This table covers 15 point defects in crystals that contain indium. Their distance to the site's neighbours, substitution energy and change in volume per atom were calculated in UPET at the PET-OMAD-S+D3(BJ) level.

```
crystal        crystal structure                                                            defect  mean distance to neighbours (Å)  substitution energy (eV)  change in volume (%)
InAgS2                     I-42d                                        Zn-doped, cell of 32 atoms                            2.298                     0.161                 −1.90
InAs                 zinc blende                                        Ga-doped, cell of 32 atoms                            2.456                    −0.200                 −1.36
In5As4P                      R3m                                        Ge-doped, cell of 30 atoms                            2.460                     0.570                 −1.05
Ga2In2TeSe3                   Cm  P-doped, +1% biaxial strain in the (100) plane, cell of 32 atoms                            2.438                     1.071                 −0.92
InAlN2                      P3m1                                        Sc-doped, cell of 36 atoms                            2.045                    −3.600                 −0.62
AlInAsP                     P3m1                                        Zn-doped, cell of 36 atoms                            2.419                     1.035                 −0.22
Al4InAs2P3                  Imm2                                        Zn-doped, cell of 30 atoms                            2.353                     1.141                 −0.21
Al3Ga2InAs3P3                 Cm                                         S-doped, cell of 36 atoms                            2.473                    −0.744                  0.04
GaInP2                       R3m                                        Si-doped, cell of 28 atoms                            2.226                     1.039                  0.54
AlInAs2                     P3m1                                        Mg-doped, cell of 36 atoms                            2.566                     0.094                  0.79
Cs2InAgCl6                 Fm-3m                                        Hg-doped, cell of 40 atoms                            2.617                     0.528                  1.11
GaIn2AsP2                   P3m1                                        Cd-doped, cell of 24 atoms                            2.547                     1.090                  1.44
CuInS2                     I-42d                                        As-doped, cell of 32 atoms                            2.557                     2.319                  1.47
In2AsP                     P-4m2                                        Se-doped, cell of 24 atoms                            2.695                    −0.321                  1.52
Al5In2Sb6As                   Cm                                        Pb-doped, cell of 28 atoms                            2.869                     0.870                  1.91
```

Of all entries, Pb-doped Al5In2Sb6As has the largest change in volume per atom, at 1.91 %, and Zn-doped InAgS2 the smallest, at −1.90 %. Looking across the table, distance to the site's neighbours and change in volume per atom mostly move together, a larger distance to the site's neighbours usually meaning a larger change in volume per atom. Compare Ge-doped In5As4P and Si-doped GaInP2: Ge-doped In5As4P has the larger distance to the site's neighbours, 2.460 Å against 2.226 Å, yet its change in volume per atom of −1.05 % is smaller than the 0.54 % found for Si-doped GaInP2. Here too the tendency fails, for Ga-doped InAs and Sc-doped InAlN2. Ga-doped InAs has the larger distance to the site's neighbours (2.456 Å against 2.045 Å), and still its change in volume per atom is smaller (−1.36 % against −0.62 % for Sc-doped InAlN2). Energies of the defects, all neutral, refer to exchange of atoms with the pure elements.